Below are the formation energy, mean nearest-neighbour distance and density of 12 crystals that contain indium. They were calculated, not measured. The method was AM05, and the program was SIESTA 5.4.2. The mean atomic mass depends only on the formula. It is not an output of the calculations.

```
crystal	structure	formation energy (eV/atom)	mean nearest-neighbour distance (Å)	density (g/cm³)	mean atomic mass (u)
ScInO3	R-3	-2.4838	2.07	5.2	41.6
Y2Sc2InN5	R3m	-1.6109	2.32	5.9	45.3
TaInSe2	P-6m2	-0.6594	2.69	8.0	113.4
Ga2InN3	R3	-0.4332	1.99	6.4	49.4
GaInN2	P3m1	-0.2754	2.01	6.5	53.1
GaIn3AsP3	Pmm2	-0.2377	2.52	4.8	72.8
Al4InSb4As	R3m	-0.1290	2.64	4.4	78.5
Ga2InSb3	Imm2	-0.1261	2.69	5.5	103.3
InNi2Sb	Pmn2_1	-0.0925	2.58	9.1	88.5
Ga3In5P8	C2	-0.0577	2.45	4.7	64.4
InNi2	P6_3/mmc	0.0219	2.49	9.6	77.4
CrInCN	P4/mmm	0.7558	2.23	7.1	48.2
```

The table shows a tendency. A larger mean nearest-neighbour distance usually comes with a higher mean atomic mass. Y2Sc2InN5 does not fit this pattern when set beside GaInN2. Its mean nearest-neighbour distance is larger, 2.32 Å against 2.01 Å. Its mean atomic mass is lower, 45.3 u against 53.1 u.